## Elastic constant C12, mean nearest-neighbour distance, elastic constant C44 and elastic constant C33, computed for crystals of three elements

So what's in the table: 7 crystals of three elements, with elastic constant C12, mean nearest-neighbour distance, elastic constant C44 and elastic constant C33 for each, worked out using r2SCAN+rVV10 in the unnamed code.

```
crystal            C12 (GPa)  mean nearest-neighbour distance (Å)  C44 (GPa)  C33 (GPa)
ZnCoSe2 (P-4m2)        11.95                                2.478      14.63      22.97
CdPbI4 (R-3m)          14.77                                3.118       5.70      21.58
BaMg4Si3 (P4/mmm)      23.62                                2.765      52.24     109.71
In2AsP (P3m1)          48.24                                2.573      25.07     128.20
InAgO2 (R-3m)          78.41                                2.100       7.77     336.42
Mg3ZnO4 (R-3m)         95.72                                2.099      97.70     361.50
ZnBe3O4 (I-42m)       153.48                                1.690     156.79     277.08
```

The range of mean nearest-neighbour distance runs from 1.690 Å for ZnBe3O4 up to 3.118 Å for CdPbI4. Crystals with a larger mean nearest-neighbour distance mostly have a lower elastic constant C12. It doesn't hold for BaMg4Si3 compared with ZnCoSe2. Its mean nearest-neighbour distance is larger (2.765 Å against 2.478 Å), yet its elastic constant C12, at 23.62 GPa, is higher than that of ZnCoSe2, at 11.95 GPa.